Calculated defect formation energy and maximum shift of a host atom for point defects in crystals that contain bismuth

Using PBEsol in the unnamed code, the defect formation energy and maximum shift of a host atom were calculated for 15 point defects in crystals that contain bismuth, and the results are tabulated below.

| crystal | crystal structure | defect | defect formation energy (eV) | max. shift of a host atom (Å) |
|---|---|---|---|---|
| Ge2BiSbTe5 | Cm | F interstitial, cell of 37 atoms | -1.41 | 0.358 |
| BaAgBi | P6_3/mmc | Ag vacancy, cell of 23 atoms | 0.48 | 0.065 |
| GaFe6Bi | P-6m2 | Fe vacancy (site 2 of 2), cell of 23 atoms | 0.63 | 0.295 |
| Bi2Se | P-3m1 | Se vacancy (6-fold site), cell of 35 atoms | 1.05 | 0.110 |
| Bi2Sb2Te5Se | – | Te-on-Bi antisite (next to 1 Se and 5 Te), sheet, cell of 20 atoms | 1.14 | 0.543 |
| AgSnBi | R-3m | Sn vacancy, cell of 23 atoms | 1.23 | 0.505 |
| Mg2BiO4 | spinel | O vacancy, cell of 27 atoms | 1.25 | 0.232 |
| Bi5SbTe9 | – | Te vacancy (site 7 of 9), sheet, cell of 29 atoms | 1.32 | 0.316 |
| Ba2FeBiO6 | Fm-3m | O vacancy, cell of 29 atoms | 1.65 | 0.230 |
| PtBi | NiAs type | Bi vacancy, cell of 47 atoms | 2.13 | 0.141 |
| AgMo2BiO8 | I-4 | Cu interstitial, cell of 25 atoms | 2.36 | 0.123 |
| BiFeO3 | R3c | Bi vacancy, cell of 39 atoms | 2.55 | 0.439 |
| YPdBi | half-Heusler | Y-on-Bi antisite, cell of 24 atoms | 2.77 | 0.078 |
| YNiBi | half-Heusler | Ni-on-Y antisite, cell of 24 atoms | 4.34 | 0.157 |
| Ag2BiO3 | Pc | Bi vacancy (site 2 of 2), cell of 23 atoms | 4.88 | 1.250 |

- The Bi vacancy in Ag2BiO3 has the highest defect formation energy (4.88 eV), while the F interstitial in Ge2BiSbTe5 has the lowest defect formation energy (-1.41 eV).
- Sorting by defect formation energy does not bring the maximum shift of a host atom into any clear order.
- Of the entries, 3 contain tellurium. Their mean defect formation energy is 0.35 eV, compared with 2.11 eV for the others.